Calculated elastic constant C11, longitudinal speed of sound and elastic constant C33 of crystals of space group P6_3/mmc

The table lists the elastic constant C11, longitudinal speed of sound and elastic constant C33 of 11 crystals of space group P6_3/mmc. All values were calculated with MACE-MPA-0 in MACE 0.3.16.

\begin{tabular}{lrrr}
\hline
crystal & C11 (GPa) & longitudinal speed of sound (km/s) & C33 (GPa) \\
\hline
LiGaC & 217 & 5.2 & 65.2 \\
HfMnSi & 258 & 4.9 & 161.5 \\
Sb2CS & 118 & 4.9 & 200.4 \\
ThPd3 & 220 & 4.2 & 204.3 \\
Ti2InB & 192 & 5.9 & 215.0 \\
ZrInNi2 & 215 & 5.1 & 236.6 \\
ZrAlNi2 & 247 & 6.1 & 262.6 \\
Cr2AlSi & 183 & 5.9 & 269.9 \\
Ti2Al3C4 & 427 & 10.1 & 314.2 \\
NbNi3 & 366 & 6.3 & 356.1 \\
WB2 & 611 & 6.9 & 587.6 \\
\hline
\end{tabular}

Crystals with a higher longitudinal speed of sound mostly have a higher elastic constant C33 as well. Compare LiGaC with ThPd3. LiGaC has the higher longitudinal speed of sound of the two, 5.2 km/s against 4.2 km/s. Its elastic constant C33 is still lower, 65.2 GPa against 204.3 GPa. This pair is an exception.